**Band gaps of crystals that contain nitrogen**

The band gaps shown here for 6 crystals that contain nitrogen were not measured but calculated, with PW91 as implemented in Quantum ESPRESSO 7.5. The calculations used structures that had previously been relaxed with LDA. The mean atomic mass required no calculation of the crystal and was obtained from the formula alone.

```
crystal            mean atomic mass (u)  band gap (eV)
Si2GeN4 (R3m)                        26            2.7
Sc2Al3GaN6 (P3m1)                    27            1.1
Y2Al3GaN6 (P3m1)                     34            0.6
Al3GaIn2N6 (P3m1)                    39            2.0
SrHfN2 (R-3m)                        74            0.3
Os2P2NCl (Pc)                        82            0.2
```

Of the crystals in the table, Si2GeN4 had the largest band gap, at 2.7 eV, and Os2P2NCl the smallest, at 0.2 eV. Crystals with a higher mean atomic mass generally had a smaller band gap. This did not hold for Al3GaIn2N6 and Sc2Al3GaN6. The mean atomic mass of Al3GaIn2N6, 39 u, exceeded that of Sc2Al3GaN6, 27 u, but the band gap of Al3GaIn2N6 was larger, at 2.0 eV against 1.1 eV.